We calculated the Debye temperature, band gap and shear modulus of 11 crystals of three elements with r2SCAN, using GPAW 26.7.0. The values are collected below. Only the mean atomic mass is not a calculated value. It is derived from the formula.

| crystal | structure | elastic Debye temperature (K) | band gap (eV) | shear modulus (GPa) | mean atomic mass (u) |
|---|---|---|---|---|---|
| HgPbTe2 | P4/mmm | 143.9 | 0.00 | 16 | 165.7 |
| Cs2BrCl | Heusler | 147.2 | 5.56 | 9 | 95.3 |
| Li4I3Br | Pm-3m | 222.3 | 4.93 | 16 | 61.0 |
| Na3LiBr4 | Pm-3m | 239.3 | 5.11 | 15 | 49.4 |
| GaInAs2 | P-4m2 | 290.6 | 0.31 | 36 | 83.6 |
| AlInAs2 | P3m1 | 306.2 | 1.09 | 35 | 72.9 |
| Li2CuSn | F-43m | 351.8 | 0.00 | 37 | 49.0 |
| NaLiCl2 | P4/mmm | 379.6 | 6.43 | 21 | 25.2 |
| BaTiS3 | cubic perovskite | 380.1 | 0.00 | 44 | 56.3 |
| LiRu2W | Heusler | 387.4 | 0.00 | 92 | 98.2 |
| Sc3MnS4 | Pm-3m | 495.4 | 0.00 | 57 | 39.8 |

The shear modulus is highest for LiRu2W and lowest for Cs2BrCl, with values of 92 GPa and 9 GPa. There is a general tendency for the Debye temperature to be higher in crystals where the shear modulus is higher.

The tendency does not hold for GaInAs2 and NaLiCl2. With a shear modulus of 36 GPa against 21 GPa, GaInAs2 still has a Debye temperature of 290.6 K, which is lower than the 379.6 K of NaLiCl2. The 3 crystals that contain bromine have a mean shear modulus of 13 GPa, the others one of 42 GPa.